Net spin moment per atom, volume per atom and formation energy across a set of crystals of space group P6/mmm

For 19 crystals of space group P6/mmm, we collect here the net spin moment per atom, volume per atom and formation energy as calculated with PBE using VASP. Note on the columns: the mean atomic mass is derived from the formula, not from the calculations.

```
crystal	net moment per atom (μB)	volume per atom (Å³)	mean atomic mass (u)	formation energy (eV/atom)
Y2CoP3	0.00	17.7	55	-0.926
CaMn2Al9	0.00	17.0	33	-0.208
YNi6Ge2Sn4	0.00	15.9	82	-0.342
Lu3Ni11C4	0.00	11.4	68	-0.164
La3Ni13C2	0.00	13.4	67	-0.232
CaGa9Ni2	0.00	17.9	65	-0.274
ScCo6Ge6	0.00	13.2	64	-0.351
BaAl9Co2	0.00	18.0	42	-0.423
HfAl2Co3	0.10	13.7	68	-0.362
CaZrNi10	0.24	13.3	60	-0.199
PrRh3C2	0.35	13.0	79	-0.069
CaCo2Ag3	0.45	18.4	80	0.180
FeNiSn2	0.48	17.8	88	-0.114
Lu2Fe3Co4B3	0.59	11.6	65	-0.409
Ca2MnSi3	0.65	26.2	37	0.450
Ca3Co13B2	0.93	13.0	50	-0.034
MgMn6Ge6	0.94	14.3	61	-0.151
HfMn6Sn6	1.01	17.4	94	-0.051
ScFe5	1.51	13.3	54	-0.066
```

On average, the net spin moment per atom comes to 0.86 μB for the 3 crystals that contain iron and to 0.29 μB for the others. There is a general trend for the net spin moment per atom to be larger where the formation energy is higher. Lu3Ni11C4 does not fit this tendency: its formation energy is higher than that of Lu2Fe3Co4B3 (-0.164 eV/atom against -0.409 eV/atom), yet its net spin moment per atom is smaller (0.00 μB against 0.59 μB). CaCo2Ag3 and MgMn6Ge6 also go against the tendency. With 0.180 eV/atom, CaCo2Ag3 has the higher formation energy of the two (MgMn6Ge6: -0.151 eV/atom), but its net spin moment per atom of 0.45 μB is smaller than the 0.94 μB found for MgMn6Ge6.